Computed elastic constant C33 and volume per atom in crystals of space group P4/mmm

Calculations with SevenNet-0, performed in SevenNet 0.13.0, provide the elastic constant C33 and volume per atom of the 9 crystals of space group P4/mmm gathered in the following table.

```
crystal	C33 (GPa)	volume per atom (Å³)
Nb2CN	630	11.2
HfTiN2	585	10.7
Zr2TeN	371	19.2
TiNbPb2O6	285	13.3
La2ScTiO6	247	12.9
Al2Pt8Te	169	16.7
Mn2ZnNi	163	13.0
YPbPS	148	24.5
PbBi	47	32.0
```

The largest volume per atom in the table belongs to PbBi (32.0 Å³), and the smallest to HfTiN2 (10.7 Å³). A larger volume per atom generally goes along with a lower elastic constant C33 in this set. An example of an exception is provided by Zr2TeN and Mn2ZnNi. The volume per atom is larger for Zr2TeN (19.2 Å³) than for Mn2ZnNi (13.0 Å³), but the elastic constant C33 is higher for Zr2TeN, at 371 GPa against 163 GPa. Averaged over the 3 crystals that contain lead, the volume per atom is 23.3 Å³, while the remaining crystals average 13.9 Å³.